Calculated maximum zone-centre phonon frequency without LO shift, volume per atom and minimum optical phonon frequency of crystals that contain selenium

My calculations with PBEsol in GPAW gave the maximum zone-centre phonon frequency without LO shift, volume per atom and minimum optical phonon frequency of the 10 crystals that contain selenium shown in the table.

| crystal | structure | max. phonon at Γ, no LO shift (cm⁻¹) | volume per atom (Å³) | min. optical phonon at Γ (cm⁻¹) |
|---|---|---|---|---|
| MgCd2SeS2 | P3m1 | 342.39 | 24.983 | 33.58 |
| Zn4TeSe2S | Pmm2 | 288.32 | 22.774 | 50.41 |
| Cd2SeS | P6_3mc | 287.77 | 26.261 | 27.92 |
| NaGaSe2 | I4/mcm | 284.13 | 22.479 | 74.78 |
| Ga2CdSe4 | I-4 | 266.38 | 25.340 | 62.70 |
| ScTlSe2 | R-3m | 265.15 | 24.883 | 48.68 |
| CaCu2Se2 | P-3m1 | 216.10 | 19.021 | 51.62 |
| GePbSeS | R3m | 200.34 | 23.544 | 46.27 |
| ZnSnSe2 | P-4m2 | 183.43 | 28.674 | 36.24 |
| Cd2TeSe | P3m1 | 176.26 | 30.878 | 29.02 |

There is a rough trend in the table. The crystals with a higher minimum optical phonon frequency usually have a smaller volume per atom. I noticed at least one case that does not fit. With 62.70 cm⁻¹, the minimum optical phonon frequency of Ga2CdSe4 is higher than the 46.27 cm⁻¹ of GePbSeS, but the volume per atom of Ga2CdSe4 is larger, at 25.340 Å³ against 23.544 Å³.